Using PBE in VASP, the distance to the site's neighbours and change in volume per atom were calculated for 15 point defects in crystals that contain cadmium, and these values make up the table below.

| crystal | crystal structure | defect | mean distance to neighbours (Å) | change in volume (%) |
|---|---|---|---|---|
| Zn3CdO4 | P3m1 | 16.7% Al | 1.8966 | 0.0 |
| ZnCd3O4 | P-43m | In-doped, cell of 32 atoms | 2.1094 | 2.0 |
| CdO | zinc blende | In-doped, cell of 32 atoms | 2.1125 | 0.0 |
| Cd2SnO4 | Imma | N-doped, cell of 28 atoms | 2.2003 | 0.3 |
| MgZn2Cd3S6 | P3m1 | Al-doped, cell of 36 atoms | 2.3366 | 1.2 |
| Zn4CdTeS4 | R3m | 25% Ga | 2.4342 | 4.1 |
| GaCd2CuSe4 | I-42m | Zn-doped, cell of 32 atoms | 2.4949 | -0.3 |
| MgCd3S4 | P-43m | P-doped, cell of 32 atoms | 2.5215 | 0.3 |
| CdHgSeS | R3m | 14.3% As | 2.6069 | -0.1 |
| Be2Cd3S5 | R3m | Se-doped, cell of 30 atoms | 2.6080 | 1.0 |
| Cd2HgSeS2 | P3m1 | 25% In | 2.6698 | 2.8 |
| CdHgS2 | R3m | Se-doped, cell of 28 atoms | 2.6730 | 1.0 |
| Cd3Hg2Te5 | R3m | 11.1% Ga | 2.7733 | -0.2 |
| Cd5Te2Se2S | R3m | 6.67% In | 2.7952 | 1.1 |
| CaCd2P2 | P-3m1 | Si-doped, cell of 30 atoms | 2.8173 | 0.4 |

The change in volume per atom ranges from -0.3 % for Zn-doped GaCd2CuSe4, which has the smallest change in volume per atom, up to 4.1 % for Zn4CdTeS4 with 25% Ga, which has the largest change in volume per atom. There is no clear link between the change in volume per atom and the distance to the site's neighbours in the data collected here.